# Crystals that contain palladium compared by mean nearest-neighbour distance and formation energy

For 12 crystals that contain palladium, we calculated mean nearest-neighbour distance and formation energy with SevenNet-0, using SevenNet. The results are given in the following table. Only the mean atomic mass is not a calculated quantity here. It is fixed by the formula.

```
crystal                mean nearest-neighbour distance (Å)  mean atomic mass (u)  formation energy (eV/atom)
LiCuPd (Imma)                                       2.6048                  59.0                     -0.2565
Ni2PdIrSi4 (Pm)                                     2.3471                  66.0                     -0.5827
Ni3PdSiGe3 (Pm)                                     2.3759                  66.1                     -0.3793
Fe5Co2NiPd2 (Amm2)                                  2.4495                  66.9                     -0.0194
Co2Pd4Si3 (Amm2)                                    2.3578                  69.8                     -0.6127
Pd2SiGe (P2_1/m)                                    2.4856                  78.4                     -0.5056
NiPd (P-3m1)                                        2.5353                  82.6                      0.0891
Cs2Pd3Se4 (Fmmm)                                    2.7800                 100.1                     -0.7564
PdRu (R-3m)                                         2.7324                 103.7                      0.2247
Co4PdPt2Ir (P2/m)                                   2.6155                 115.6                      0.0131
SmCdPd (P-62m)                                      2.9259                 123.1                     -0.6882
HfPdSn (half-Heusler)                               2.8425                 134.5                     -0.1073
```

The formation energy does not follow the mean atomic mass in any evident way for this set of crystals. Ni2PdIrSi4 and Fe5Co2NiPd2 have nearly the same mean atomic mass (66.0 u and 66.9 u), but their formation energy differs clearly: -0.5827 eV/atom against -0.0194 eV/atom.